Below are 9 crystals of space group P3_121 with their band gap, volume per atom and density. All values are calculated: PBEsol, run in Quantum ESPRESSO 7.5.

```
crystal  band gap (eV)  volume per atom (Å³)  density (g/cm³)
SiO2              5.74                 12.81            2.597
BPO4              7.09                  9.68            3.024
S                 1.88                 24.76            2.150
AlPO4             5.66                 13.14            2.568
Al2O3             3.56                 12.23            2.768
GaPO4             4.57                 12.88            3.539
Se                0.37                 24.00            5.465
TiO2              3.43                 19.65            2.250
HgS               0.00                 20.53            9.411
```

BPO4 has the largest band gap in the table, 7.09 eV. HgS has the smallest, 0.00 eV. Where the volume per atom is larger, the band gap is mostly smaller. One exception: S has a larger volume per atom than HgS, 24.76 Å³ against 20.53 Å³, but its band gap is larger, 1.88 eV against 0.00 eV. AlPO4 and Al2O3 break the tendency too. AlPO4 has the larger volume per atom (13.14 Å³ against 12.23 Å³), yet its band gap is larger (5.66 eV against 3.56 eV). I split the table: 6 crystals contain oxygen, with a mean band gap of 5.01 eV. The rest have a mean of 0.75 eV.